Below are distance to the site's neighbours and change in volume per atom for 12 point defects in crystals that contain bromine. All numbers come from our own PET-OMat-S calculations in UPET 0.3.1.

| crystal | crystal structure | defect | mean distance to neighbours (Å) | change in volume (%) |
|---|---|---|---|---|
| SrHBr | P4/nmm | S-doped, cell of 48 atoms | 3.14 | −0.72 |
| LaBr2Cl | Pm | 25% Ca | 3.11 | 0.66 |
| WSBr | F-43m | 25% Te | 2.84 | 1.54 |
| Rb2SnBr6 | Fm-3m | 4.17% Te | 2.83 | 0.51 |
| LiCrPBr | P3m1 | S-doped, cell of 36 atoms | 2.58 | −2.30 |
| Li4BrCl3 | Cmmm | Se-doped, cell of 32 atoms | 2.57 | −0.29 |
| MnSbS2Br | C2/m | 25% Cr | 2.56 | 0.46 |
| Li3BrCl2 | P3m1 | 12.5% Se | 2.49 | 0.32 |
| Zn2PBr | R3m | As-doped, +1% biaxial strain in the (0001) plane, cell of 28 atoms | 2.40 | 0.00 |
| K2PtBr4 | P4/mmm | 12.5% Se, +2.4% biaxial strain in the (001) plane | 2.36 | −0.68 |
| BaNa2BrN | P4/mmm | 25% Cd | 2.12 | 1.43 |
| Li6BrClO2 | P4/mmm | Mg-doped, cell of 30 atoms | 1.97 | 2.88 |

For the change in volume per atom, Mg-doped Li6BrClO2 leads the table with 2.88 %, and S-doped LiCrPBr comes last with −2.30 %. For this set, knowing the change in volume per atom tells us little about the distance to the site's neighbours.